Crystals of space group P-3m1: net spin moment per atom, density of states near the Fermi level and degree of spin polarisation near the Fermi level

Listed below are 7 crystals of space group P-3m1 with their net spin moment per atom, density of states near the Fermi level and degree of spin polarisation near the Fermi level, as obtained from PBEsol calculations in FLEUR.

```
crystal	net moment per atom (μB)	DOS within 0.2 eV of the Fermi level (states/eV per atom)	degree of spin polarisation (%)
Fe3Co2Pd	2.0	1.07	74
Fe3Co2Ni	2.0	1.23	75
CrNiSe2	0.6	0.63	53
Fe3Co2Pt	2.0	1.05	73
Co2Ir	1.1	0.95	18
ZrCrN2	0.6	0.37	47
Li2FeO2	0.8	0.34	100
```

Crystals with a larger net spin moment per atom tend to have a higher density of states near the Fermi level. Against the trend, Li2FeO2, although its net spin moment per atom (0.8 μB) is larger than that of CrNiSe2 (0.6 μB), has a density of states near the Fermi level of 0.34 states/eV per atom, which is lower than the 0.63 states/eV per atom of CrNiSe2. For the 4 entries that contain cobalt, the mean density of states near the Fermi level is 1.07 states/eV per atom, compared with 0.45 states/eV per atom for all other entries. Across the table, the density of states near the Fermi level ranges from 0.34 states/eV per atom for Li2FeO2 to 1.23 states/eV per atom for Fe3Co2Ni.